# The minimum optical phonon frequency and mean nearest-neighbour distance of crystals that contain lead

None of the numbers below were measured. The minimum optical phonon frequency and mean nearest-neighbour distance of these 7 crystals that contain lead were calculated with MACE-MPA-0 in MACE. The average atomic mass comes from the chemical formula rather than from the calculations.

```
crystal             mean atomic mass (u)  min. optical phonon at Γ (cm⁻¹)  mean nearest-neighbour distance (Å)
BaZr2PbO6 (P4/mmm)                  62.3                           −98.92                                 2.29
Ba2PbP2 (P-4m2)                    108.8                            33.09                                 3.16
TiSnPb2O6 (Fm-3m)                   67.7                          −142.54                                 2.16
Sr2HfPbO6 (Fm-3m)                   65.7                          −185.61                                 2.25
GeSnPb5C5 (Cm)                     107.3                            53.71                                 2.30
RuSnPb2O6 (I4/m)                    73.0                          −101.66                                 2.15
La2InSi2Pb (Imm2)                  109.3                           −45.88                                 2.85
```

GeSnPb5C5 has the highest minimum optical phonon frequency in the table, at 53.71 cm⁻¹, and Sr2HfPbO6 the lowest, at −185.61 cm⁻¹. There is a clear tendency here for a higher minimum optical phonon frequency to come with a larger mean nearest-neighbour distance. RuSnPb2O6 and Sr2HfPbO6 go against this trend. RuSnPb2O6 has the higher minimum optical phonon frequency (−101.66 cm⁻¹ against −185.61 cm⁻¹), yet its mean nearest-neighbour distance is smaller, at 2.15 Å against 2.25 Å. Among the 4 crystals that contain oxygen, the mean minimum optical phonon frequency is −132.18 cm⁻¹. The remaining crystals average 13.64 cm⁻¹. Imaginary phonon frequencies are written as negative values in the table below. Any such value is a sign that the structure cannot stay stable in this form.